Below, the work function and maximum atomic spin moment of 6 films with (001) faces are shown. These values were obtained from RPBE calculations in SIESTA. The crystal structures were relaxed beforehand with PBEsol. This is a different method.

| crystal | crystal structure | film | work function (eV) | max. spin moment of an atom (μB) |
|---|---|---|---|---|
| Mn2Fe3(001) | Fmmm | 9.9 Å | 4.5 | 2.4 |
| VCr2O6(001) | P4_2/mnm | 8.6 Å | 4.3 | 2.3 |
| CoIr(001) | C2/m | 4.3 Å | 4.7 | 1.8 |
| CoNiRu(001) | P2_1/m | 12.3 Å | 4.9 | 1.6 |
| CoCu5(001) | P2/m | 6.2 Å | 4.7 | 1.5 |
| Al2Co3Ag(001) | – | 12 Å, Ag at the surface | 4.1 | 1.4 |

No clear tendency links the work function to the maximum atomic spin moment in these data. At the top of the range in maximum atomic spin moment stands Mn2Fe3(001), with 2.4 μB. At the bottom stands Al2Co3Ag(001), with 1.4 μB.